Calculated densities of crystals of space group P-6m2

The following densities of 11 crystals of space group P-6m2 come from calculations I ran in SIESTA 5.4.2 with PBEsol. The mean atomic mass column comes from the formula alone, not from the calculations.

| crystal | mean atomic mass (u) | density (g/cm³) |
|---|---|---|
| Ni4Bi3Sb | 122.93 | 10.953 |
| SrAg4Au | 119.35 | 9.453 |
| In6SiS | 93.63 | 5.248 |
| ScTaS2 | 72.51 | 6.228 |
| TaNb2VN4 | 59.22 | 9.676 |
| BaScSiH | 52.84 | 4.045 |
| HfTi7S8 | 48.13 | 5.425 |
| VMoN2 | 43.73 | 7.905 |
| Ti7NbS8 | 42.78 | 4.898 |
| ZrTi7S8 | 42.67 | 4.782 |
| Al6CoRh | 40.47 | 4.608 |

Where the density is higher, the mean atomic mass tends to be higher too. VMoN2 and In6SiS go against this: VMoN2 has the higher density of the two (7.905 g/cm³ against 5.248 g/cm³), yet its mean atomic mass is lower (43.73 u against 93.63 u). Density depends only on the mean atomic mass and the volume per atom. In6SiS has the heavier atoms, but each takes up 29.625 Å³ against 9.186 Å³ in VMoN2, and that is enough to make In6SiS the less dense crystal.